The table below lists the elastic constant C13, volume per atom and elastic constant C11 of 12 crystals of three elements, calculated with vdW-DF-cx in SIESTA 5.4.2.

| crystal | C13 (GPa) | volume per atom (Å³) | C11 (GPa) |
|---|---|---|---|
| HfWN2 (P-6m2) | 210 | 10.81 | 562 |
| HfMoN2 (P-6m2) | 215 | 10.73 | 498 |
| Ta2VC3 (P-6) | 192 | 11.07 | 305 |
| LiNbO3 (R3c) | 73 | 10.70 | 199 |
| AgGaS2 (P-4m2) | 61 | 21.54 | 104 |
| Pb2SeS (R-3m) | 43 | 27.93 | 93 |
| Pb4Bi2O (I4/mmm) | 28 | 29.39 | 88 |
| In2SbP (P-4m2) | 40 | 30.65 | 87 |
| GaInS2 (P6_3mc) | 14 | 23.90 | 86 |
| RbCdSb (P4/nmm) | 16 | 33.69 | 52 |
| CsCdSb (P4/nmm) | 14 | 35.77 | 43 |
| Na2MgHg (P6_3/mmc) | 17 | 25.19 | 38 |

The highest elastic constant C11 belongs to HfWN2, at 562 GPa. The lowest belongs to Na2MgHg, at 38 GPa. The elastic constant C13 and the elastic constant C11 broadly follow each other in this table: where one is higher, the other is mostly higher. Compare Na2MgHg and GaInS2: Na2MgHg has a higher elastic constant C13, 17 GPa against 14 GPa, and still its elastic constant C11 of 38 GPa is lower than the 86 GPa of GaInS2. Averaged over the 3 crystals that contain antimony, the elastic constant C11 is 61 GPa. For the rest it is 219 GPa.